Band gaps for a set of crystals that contain tellurium

For 14 crystals that contain tellurium, we calculated the band gaps with optB88-vdW, using Quantum ESPRESSO 7.5. The results are collected in the table below. We did not relax the structures with the same method: that step was done with rev-vdW-DF2. The mean atomic mass is listed for reference and follows from the formula, not from any calculation.

| crystal | structure | mean atomic mass (u) | band gap (eV) |
|---|---|---|---|
| GeSb2Te4 | I-4m2 | 118.1 | 0.000 |
| ReMoTe4 | P-6m2 | 132.1 | 0.000 |
| GeSb2Te4 | R-3m | 118.1 | 0.000 |
| PbTe3S | Cm | 124.4 | 0.000 |
| GeTe3S | Cm | 97.5 | 0.000 |
| Sc2Ge2Te5 | P3m1 | 97.0 | 0.000 |
| GaAsP2Te6 | P2_1 | 97.2 | 0.234 |
| SnBiSbTe4 | R3m | 137.1 | 0.256 |
| WMoTe3Se | P-3m1 | 123.6 | 0.378 |
| YGe2SbTe5 | P3m1 | 110.4 | 0.492 |
| MoTeSe | P-6m2 | 100.8 | 0.539 |
| WMo3Te8 | Pmm2 | 124.4 | 0.696 |
| Lu2Ge2Te5 | P-3m1 | 125.9 | 0.930 |
| Y2Ge2Te5 | P-3m1 | 106.8 | 0.964 |

The mean atomic mass does not follow the band gap in any clear way in this set.